Shear modulus, elastic constant C12 and volume per atom across crystals that contain nitrogen

This page collects 12 crystals that contain nitrogen together with their shear modulus, elastic constant C12 and volume per atom, which we calculated with rev-vdW-DF2 using CP2K. The mean atomic mass is not a result of the calculations but follows directly from the chemical formula.

| crystal | structure | shear modulus (GPa) | C12 (GPa) | volume per atom (Å³) | mean atomic mass (u) |
|---|---|---|---|---|---|
| NbN | I4_1md | 232.1 | 148 | 11.004 | 53 |
| ZrNbCN | P4/mmm | 179.0 | 218 | 11.826 | 53 |
| GaN | rock salt | 143.8 | 149 | 9.778 | 42 |
| SrHfN2 | R-3m | 119.9 | 78 | 14.282 | 74 |
| BN | zinc blende | 379.6 | 168 | 5.951 | 12 |
| ScInN2 | R-3m | 105.7 | 106 | 12.198 | 47 |
| Sc2AlN3 | P-3m1 | 152.0 | 118 | 10.387 | 26 |
| ScNbBr2N2 | P-6m2 | 28.4 | 87 | 18.248 | 54 |
| TiNbN2 | P4/mmm | 164.3 | 255 | 10.230 | 42 |
| AlN | rock salt | 222.3 | 160 | 8.402 | 20 |
| ScNbN2Cl2 | P-6m2 | 27.2 | 101 | 16.889 | 39 |
| ScInN2 | P3m1 | 46.5 | 115 | 15.224 | 47 |

Sorting the table by elastic constant C12 shows the volume per atom mostly falling, so crystals with a higher elastic constant C12 usually have a smaller volume per atom. One exception to this is ZrNbCN, which has a higher elastic constant C12 than GaN (218 GPa against 149 GPa), yet its volume per atom of 11.826 Å³ is larger than the 9.778 Å³ of GaN. For the 5 crystals that contain scandium, the elastic constant C12 averages 105 GPa, whereas the other crystals come to 168 GPa on average.